**A comparison of volume per atom, elastic constant C12, density and minimum optical phonon frequency for crystals that contain arsenic**

This table gives calculated values of the volume per atom, elastic constant C12, density and minimum optical phonon frequency for 9 crystals that contain arsenic, with every calculation done in UPET 0.3.1 at the PET-OMat-S+D3(BJ) level.

```
crystal            volume per atom (Å³)  C12 (GPa)  density (g/cm³)  min. optical phonon at Γ (cm⁻¹)
In7Sb3As4 (R3m)                  31.301         34             5.57                             17.8
AlInSbAs (P3m1)                  28.579         41             4.92                             34.4
AlIn2As2P (I-4m2)                25.492         29             4.75                             55.9
Ga7Sb3As4 (R3m)                  25.436         36             5.38                             27.8
Al7Sb3As4 (R3m)                  25.407         40             3.99                             32.0
Al6GaSbAs6 (R3m)                 23.631         41             4.03                             35.9
Be2AsI (P3m1)                    20.847         48             4.38                             50.0
Al2InAs2N (I-4m2)                19.031         60             4.84                             52.9
B4AsP3 (R3m)                     11.942         57             3.67                            134.1
```

The minimum optical phonon frequency and the volume per atom appear to be inversely linked, since a higher minimum optical phonon frequency generally comes with a smaller volume per atom in this set. An example that breaks the trend is AlIn2As2P, whose minimum optical phonon frequency of 55.9 cm⁻¹ is higher than the 35.9 cm⁻¹ of Al6GaSbAs6, but whose volume per atom of 25.492 Å³ is larger than the 23.631 Å³ of Al6GaSbAs6. The series Al7Sb3As4 32.0 cm⁻¹, Ga7Sb3As4 27.8 cm⁻¹, In7Sb3As4 17.8 cm⁻¹ shows a steady fall in minimum optical phonon frequency as one element is replaced by the next one down its group.